## Band gaps for a set of crystals that contain rubidium

Calculations with PBEsol in FLEUR gave the band gaps of 9 crystals that contain rubidium, which are collected in this table. No calculation was needed for the mean atomic mass, which followed from the formula. With PBEsol, calculated band gaps usually come out smaller than measured values. Calculations of this kind did not show whether all of these crystals can be made, and some of them exist only on paper.

```
crystal    structure  mean atomic mass (u)  band gap (eV)
RbYS2           R-3m                  59.6          2.156
RbMnSb        P4/nmm                  87.4          0.644
RbLuS2          R-3m                  81.1          2.079
RbCd2AsSe      I-4m2                  92.8          0.000
RbHf2InO6     P4/mmm                  65.3          1.490
RbCdSb        P4/nmm                 106.5          0.000
RbAlF4        P4/mbm                  31.4          7.078
RbHf2AlO6     P4/mmm                  56.5          2.371
RbAgBr2       P4/mmm                  88.3          0.998
```

Crystals with a higher mean atomic mass mostly had a smaller band gap. One counterexample was RbLuS2, whose mean atomic mass of 81.1 u was higher than that of RbHf2InO6, at 65.3 u. Its band gap, 2.079 eV, was nevertheless larger than the 1.490 eV found for RbHf2InO6.